Surface energy, density of states near the Fermi level, maximum atomic spin moment and work function of films that contain iron

Below are 10 films that contain iron with their surface energy, density of states near the Fermi level, maximum atomic spin moment and work function, calculated with PBEsol using GPAW.

| crystal | crystal structure | film | surface energy (J/m²) | DOS within 0.2 eV of the Fermi level (states/eV per atom) | max. spin moment of an atom (μB) | work function (eV) |
|---|---|---|---|---|---|---|
| FeB4(010) | Pnnm | 7.9 Å | 3.90 | 0.324 | 0.472 | 5.8 |
| FeCoB2(100) | Pmn2_1 | 6.0 Å | 3.42 | 0.645 | 1.792 | 5.2 |
| FeCoPt(100) | Imm2 | 6.6 Å | 2.47 | 1.059 | 2.929 | 4.6 |
| AlFe2Co(110) | P4/mmm | 3.8 Å | 2.27 | 0.886 | 2.419 | 4.7 |
| Fe3Pd(110) | Fm-3m | 6.2 Å | 2.19 | 1.012 | 2.920 | 4.8 |
| Fe2NiPt(110) | Pmmm | 6.4 Å | 2.22 | 0.898 | 2.835 | 5.1 |
| TiFeSb(110) | half-Heusler | 6.2 Å | 1.75 | 0.881 | 1.570 | 4.2 |
| FeNi2Pd(100) | I4/mmm | 7.3 Å | 2.39 | 1.081 | 3.022 | 4.8 |
| FeGe2(101) | I4/mcm | 5.6 Å | 1.33 | 0.701 | 1.505 | 4.5 |
| MnFeB2(100) | Pmn2_1 | 7.4 Å | 3.48 | 0.493 | 2.635 | 4.8 |

Crystals with a larger work function tend to have a higher surface energy as well. Fe3Pd(110) and FeCoPt(100) run the other way. The work function of Fe3Pd(110), at 4.8 eV, is larger than the 4.6 eV of FeCoPt(100), yet the surface energy of Fe3Pd(110) is lower, at 2.19 J/m² against 2.47 J/m². The highest surface energy belongs to FeB4(010) (3.90 J/m²), the lowest surface energy to FeGe2(101) (1.33 J/m²).